For 14 crystals of three elements, the table reports the band gap, mean nearest-neighbour distance and density. All entries come from AM05 calculations that we run in Quantum ESPRESSO 7.5.

| crystal | structure | band gap (eV) | mean nearest-neighbour distance (Å) | density (g/cm³) |
|---|---|---|---|---|
| Hg2SeS | P-4m2 | 0.000 | 2.59 | 7.741 |
| Si5GeN8 | F-43m | 3.393 | 1.84 | 4.501 |
| Sc2InN3 | P-3m1 | 0.963 | 2.25 | 5.873 |
| LaClO | P4/nmm | 4.140 | 2.63 | 5.488 |
| La3InC | Pm-3m | 0.000 | 2.80 | 6.499 |
| ZrHfO4 | P-4m2 | 4.251 | 2.07 | 8.349 |
| Al4As3P | R3m | 1.331 | 2.43 | 3.375 |
| YInO3 | R32 | 2.652 | 2.18 | 6.130 |
| BaAg2S2 | P-3m1 | 0.908 | 2.72 | 6.018 |
| TiNbN2 | P-6m2 | 0.000 | 2.16 | 6.955 |
| ZrCoSb | half-Heusler | 1.094 | 2.60 | 8.311 |
| Al2PN | P3m1 | 0.000 | 2.03 | 2.741 |
| GaInSb2 | P-4m2 | 0.000 | 2.71 | 5.608 |
| Cd4TeSe3 | Pm-3m | 0.000 | 2.87 | 7.162 |

ZrHfO4 has the highest density in the table (8.349 g/cm³), and Al2PN has the lowest density (2.741 g/cm³). The entries do not reveal a consistent dependence of the mean nearest-neighbour distance on the density. ZrHfO4 and ZrCoSb have nearly the same density (8.349 g/cm³ and 8.311 g/cm³) but clearly different mean nearest-neighbour distance (2.07 Å and 2.60 Å).